For 10 crystals of two elements, density and volume per atom were computed with PBEsol+SOC, using VASP, and are collected below. Mean atomic mass comes from the chemical formula, not from the calculations.

| crystal | structure | mean atomic mass (u) | density (g/cm³) | volume per atom (Å³) |
|---|---|---|---|---|
| TiPt3 | Cu3Au type | 158 | 17.8 | 14.80 |
| CsBr | CsCl type | 106 | 4.6 | 38.12 |
| WC | rock salt | 98 | 15.8 | 10.31 |
| CdAs2 | I4_122 | 87 | 5.9 | 24.71 |
| TiRh | P4/mmm | 75 | 8.7 | 14.44 |
| CdS | wurtzite | 72 | 4.8 | 24.86 |
| Mo2N | R-3m | 69 | 9.7 | 11.76 |
| SrO | rock salt | 52 | 5.1 | 16.90 |
| ZrS2 | P-6m2 | 52 | 4.8 | 18.07 |
| GaP | zinc blende | 50 | 4.2 | 20.09 |

Looking down the density column, the values run from 4.2 g/cm³ for GaP to 17.8 g/cm³ for TiPt3. There is a general tendency for a larger volume per atom to come with a lower density.

Not every pair follows the tendency. The volume per atom of TiPt3 is larger than that of Mo2N (14.80 Å³ versus 11.76 Å³), while its density of 17.8 g/cm³ is higher than the 9.7 g/cm³ of Mo2N. Why is TiPt3 denser than Mo2N despite the larger volume per atom? Its atoms are heavier on average (158 u versus 69 u), which outweighs the extra volume in the ratio that defines density.